## Cadmium-doped crystals: calculated distance to the site's neighbours, maximum gap near the Fermi level and change in volume per atom

The distance to the site's neighbours, maximum gap near the Fermi level and change in volume per atom of 13 cadmium-doped crystals are listed below. They were computed with VASP 6.6.1, using PBE.

| crystal | crystal structure | defect | mean distance to neighbours (Å) | max. gap near the Fermi level (eV) | change in volume (%) |
|---|---|---|---|---|---|
| Ba2AgSb | Heusler | Cd-doped, cell of 32 atoms | 3.7019 | 0.3 | 0.73 |
| Al3Ga2SbAs4 | R3m | Cd-doped, cell of 30 atoms | 2.6382 | 0.3 | 1.04 |
| TlPt2S3 | P-3m1 | Cd-doped, cell of 36 atoms | 2.9713 | 0.4 | -4.81 |
| LiRhO2 | Fd-3m | Cd-doped, cell of 32 atoms | 2.3011 | 0.4 | 4.92 |
| In2O3 | Ia-3 | Cd-doped, cell of 40 atoms | 2.2962 | 0.7 | 0.57 |
| AlAuO2 | P6_3/mmc | Cd-doped, cell of 32 atoms | 2.1886 | 0.8 | 3.88 |
| Al2AsP | Cm | Cd-doped, cell of 36 atoms | 2.6048 | 1.2 | 1.10 |
| AlGa2P3 | C222 | Cd-doped, cell of 24 atoms | 2.5332 | 1.3 | 1.75 |
| SrTiO3 | cubic perovskite | Cd-doped, cell of 40 atoms | 2.7758 | 1.8 | -0.55 |
| Ba2NaLiH6 | Fm-3m | Cd-doped, cell of 40 atoms | 2.0360 | 2.0 | 0.32 |
| Al4GeO8 | C2/m | Cd-doped, cell of 26 atoms | 2.2051 | 3.0 | 6.12 |
| ScGaO3 | R3c | Cd-doped, cell of 40 atoms | 2.2890 | 3.1 | 3.17 |
| InF3 | R-3c | Cd-doped, cell of 32 atoms | 2.1841 | 3.6 | 0.04 |

Cd-doped AlAuO2 and Cd-doped InF3 are close in distance to the site's neighbours (2.1886 Å, 2.1841 Å). They differ clearly in maximum gap near the Fermi level (0.8 eV, 3.6 eV). Crystals with a larger distance to the site's neighbours mostly have a smaller maximum gap near the Fermi level. There are exceptions. The tendency fails for Cd-doped SrTiO3 and Cd-doped LiRhO2. Of the two, Cd-doped SrTiO3 has the larger distance to the site's neighbours, with 2.7758 Å against 2.3011 Å. But the maximum gap near the Fermi level of Cd-doped SrTiO3 is larger: 1.8 eV against 0.4 eV.